Films with (0001) faces: ionisation energy and band gap

This table gives ionisation energy and band gap for 12 films with (0001) faces, all values calculated with PBE in CP2K 2026.2. Before these calculations, the structures were relaxed with PBEsol.

```
crystal	crystal structure	film	ionisation energy (eV)	band gap (eV)
Sn3N4(0001)	P6_3/m	6.9 Å	5.3	0.2
GeO2(0001)	P3_221	7.6 Å	8.2	2.7
GaInO3(0001)	R-3	9.4 Å	6.5	1.9
Sr3GaN3(0001)	P6_3/m	13.4 Å	3.4	0.7
Na3Sb(0001)	P6_3/mmc	9.5 Å	2.9	0.6
Mg2Pt3O8(0001)	R-3m	14.5 Å	6.6	1.4
Ge(0001)	P6_3/mmc	6.6 Å, H-capped	4.6	0.7
In2O3(0001)	R-3c	4.9 Å	5.6	1.2
AlGa3O6(0001)	–	9 Å, Al at the surface	7.0	3.1
Ga2O3(0001)	R-3c	11.2 Å	7.0	2.8
SnO2(0001)	P3_221	10.4 Å	7.3	1.9
Sc2O3(0001)	R-3c	7.1 Å	8.5	4.9
```

Sc2O3(0001) has the largest band gap in the table, at 4.9 eV, and Sn3N4(0001) the smallest, at 0.2 eV. Ionisation energy and band gap tend to rise together, a higher ionisation energy mostly going with a larger band gap. Although the ionisation energy of Sn3N4(0001) is higher than that of Sr3GaN3(0001) (5.3 eV against 3.4 eV), its band gap is smaller (0.2 eV against 0.7 eV). Averaged over the 8 crystals that contain oxygen, the band gap is 2.5 eV, compared with 0.5 eV for the rest.